Maximum atomic spin moment and gap between filled and empty levels across point defects in crystals that contain lead

The following table covers 10 point defects in crystals that contain lead and gives their maximum atomic spin moment and gap between filled and empty levels as calculated with HSE06 in VASP. A prior PBE relaxation fixes the structures used here.

| crystal | crystal structure | defect | max. spin moment of an atom (μB) | gap between filled and empty levels (eV) |
|---|---|---|---|---|
| SrTi3Pb2O9 | P4mm | 16.7% V | 0.974 | 1.5 |
| HfTiPb2O6 | Pmm2 | 8.33% Cl | 0.851 | 1.5 |
| TiSnPb2O6 | I4mm | 8.33% F | 0.336 | 1.2 |
| PbTiO3 | Cmm2 | 25% In, +1% biaxial strain in the (110) plane | 0.458 | 1.2 |
| ScNbPb2O6 | Amm2 | 16.7% N | 0.557 | 0.8 |
| SrTi2PbO6 | P4mm | 25% Bi | 0.233 | 0.7 |
| ZrTiPb2O6 | Pmm2 | 25% Bi | 0.472 | 0.4 |
| Ti2Pb4Sb2O13 | Imm2 | Sb vacancy, cell of 41 atoms | 0.616 | 0.4 |
| Pb2TeS | R-3m | C-doped, −1.5% biaxial strain in the (0001) plane, cell of 28 atoms | 0.000 | 0.2 |
| BaAl4PbTe8 | P422 | Al vacancy (site 1 of 2), cell of 27 atoms | 0.079 | 0.1 |

The maximum atomic spin moment and the gap between filled and empty levels mostly increase together across the table. One exception is the Sb vacancy in Ti2Pb4Sb2O13 compared with TiSnPb2O6 with 8.33% F. Its maximum atomic spin moment is larger (0.616 μB against 0.336 μB), while its gap between filled and empty levels is smaller (0.4 eV against 1.2 eV). Crystals that contain titanium, 7 in all, average 1.0 eV in gap between filled and empty levels, against 0.4 eV for the remainder.